### Crystals of two elements: electronic permittivity and minimum direct gap

Below are the electronic permittivity and minimum direct gap of 8 crystals of two elements. They were calculated, not measured. The method was r2SCAN, and the program was the unnamed code. The crystal structures had been relaxed with PBEsol before these calculations. The mean atomic mass was taken from the formula. The calculations do not affect it.

| crystal | electronic relative permittivity | mean atomic mass (u) | minimum direct gap (eV) |
|---|---|---|---|
| CaF2 (rutile) | 2.029 | 26 | 7.6 |
| CaF2 (fluorite) | 2.199 | 26 | 8.4 |
| CaF2 (Pnma) | 2.332 | 26 | 8.8 |
| HfO2 (rutile) | 4.368 | 70 | 4.6 |
| Ge3N4 (P6_3/m) | 4.806 | 39 | 2.6 |
| Ge3N4 (I-43d) | 5.346 | 39 | 2.4 |
| GaN (wurtzite) | 5.424 | 42 | 2.3 |
| AlSb (zinc blende) | 10.142 | 74 | 2.1 |

In most pairs of crystals, the one with the higher electronic permittivity has the smaller minimum direct gap. CaF2 (Pnma) and CaF2 (rutile) go against this tendency. CaF2 (Pnma) has the higher electronic permittivity, 2.332 against 2.029. Yet its minimum direct gap is larger, 8.8 eV against 7.6 eV. The largest minimum direct gap in the table belongs to CaF2 (Pnma), with 8.8 eV. The smallest belongs to AlSb, with 2.1 eV. The mean minimum direct gap is 8.3 eV for the 3 crystals that contain calcium. For the rest it is 2.8 eV.